# Calculated gap between filled and empty levels and maximum atomic spin moment of point defects in crystals that contain sulfur

You'll find 8 point defects in crystals that contain sulfur listed below together with their gap between filled and empty levels and maximum atomic spin moment, each calculated with PBE using CP2K.

```json
[
  {"crystal": "Rb2PtS2", "crystal structure": "Immm", "defect": "25% Au", "gap between filled and empty levels (eV)": 0.120, "max. spin moment of an atom (μB)": 0.2},
  {"crystal": "WMoS4", "crystal structure": "–", "defect": "16.7% In, sheet", "gap between filled and empty levels (eV)": 0.111, "max. spin moment of an atom (μB)": 0.3},
  {"crystal": "MoSeS", "crystal structure": "–", "defect": "V-doped, sheet, cell of 36 atoms", "gap between filled and empty levels (eV)": 0.045, "max. spin moment of an atom (μB)": 0.4},
  {"crystal": "HgSO4", "crystal structure": "–", "defect": "Au-doped, sheet, cell of 24 atoms", "gap between filled and empty levels (eV)": 0.547, "max. spin moment of an atom (μB)": 0.5},
  {"crystal": "Zr2Sn2SeS7", "crystal structure": "Cm", "defect": "As-doped, cell of 24 atoms", "gap between filled and empty levels (eV)": 0.000, "max. spin moment of an atom (μB)": 0.6},
  {"crystal": "Al2S3", "crystal structure": "P6_1", "defect": "As-doped, cell of 30 atoms", "gap between filled and empty levels (eV)": 0.681, "max. spin moment of an atom (μB)": 0.7},
  {"crystal": "NaS2", "crystal structure": "I-42d", "defect": "As-doped, cell of 24 atoms", "gap between filled and empty levels (eV)": 0.576, "max. spin moment of an atom (μB)": 0.8},
  {"crystal": "CdHgS2", "crystal structure": "Cm", "defect": "25% Mn, +0.8% biaxial strain in the (10-10) plane", "gap between filled and empty levels (eV)": 0.033, "max. spin moment of an atom (μB)": 4.7}
]
```

I can't see any clear relation between gap between filled and empty levels and maximum atomic spin moment in this table.